Computed density of states near the Fermi level and mean nearest-neighbour distance across crystals that contain rhodium

In the following table, 11 crystals that contain rhodium are compared by their density of states near the Fermi level and mean nearest-neighbour distance, each value calculated with PBEsol in Quantum ESPRESSO. Calculations of this kind do not show whether all of these crystals can be made, and some of them exist only on paper.

```
crystal             DOS within 0.2 eV of the Fermi level (states/eV per atom)  mean nearest-neighbour distance (Å)
PtRh (I4_1/amd)                                                          1.68                               2.7196
FeNi2Rh (F-43m)                                                          1.33                               2.4786
AlAgPtRh (Pmmm)                                                          0.78                               2.7001
FeNiPdRh (Pmmm)                                                          0.76                               2.5829
Cu3Rh (Cmme)                                                             0.71                               2.4680
CaRh2P2 (I4/mmm)                                                         0.57                               2.4499
YRh2 (cubic Laves)                                                       0.55                               2.7838
Al3Rh (R-3m)                                                             0.46                               2.6005
Al4NiPt2Rh (Cmmm)                                                        0.39                               2.5459
Al4Rh (I4/m)                                                             0.36                               2.6944
RhSn (P6/mmm)                                                            0.31                               2.6955
```

YRh2 has the largest mean nearest-neighbour distance in the table, 2.7838 Å, and CaRh2P2 the smallest mean nearest-neighbour distance, 2.4499 Å. Here, mean nearest-neighbour distance and density of states near the Fermi level vary without any clear connection between them. Close in mean nearest-neighbour distance (2.4786 Å and 2.4680 Å), the crystals FeNi2Rh and Cu3Rh are far apart in density of states near the Fermi level, at 1.33 states/eV per atom and 0.71 states/eV per atom.